**Lattice parameter c, lattice parameter b and shear modulus of crystals of space group C222 that contain tin**

Using SevenNet 0.13.0 with SevenNet-l3i5, we computed the lattice parameter c, lattice parameter b and shear modulus of 8 crystals of space group C222 that contain tin. The table gives the values.

| crystal | c (Å) | b (Å) | shear modulus (GPa) |
|---|---|---|---|
| CuAuSn8 | 6.548 | 11.7594 | 8.17 |
| NiAuSn8 | 6.483 | 11.7740 | 8.30 |
| NiPdSn8 | 6.374 | 11.7202 | 9.32 |
| CoCuSn8 | 6.372 | 11.5963 | 9.78 |
| NiCuSn8 | 6.369 | 11.8211 | 8.19 |
| CoNiSn8 | 6.267 | 11.6525 | 12.55 |
| HfSi4Ge6Sn | 5.636 | 17.9676 | 22.83 |
| NbSi4Ge6Sn | 5.629 | 17.8544 | 19.59 |

As a tendency, a larger lattice parameter c went with a lower shear modulus in this table. Comparing NiPdSn8 with NiCuSn8 gave an exception. NiPdSn8 had a larger lattice parameter c, 6.374 Å against 6.369 Å, and still a shear modulus that was higher, 9.32 GPa against 8.19 GPa.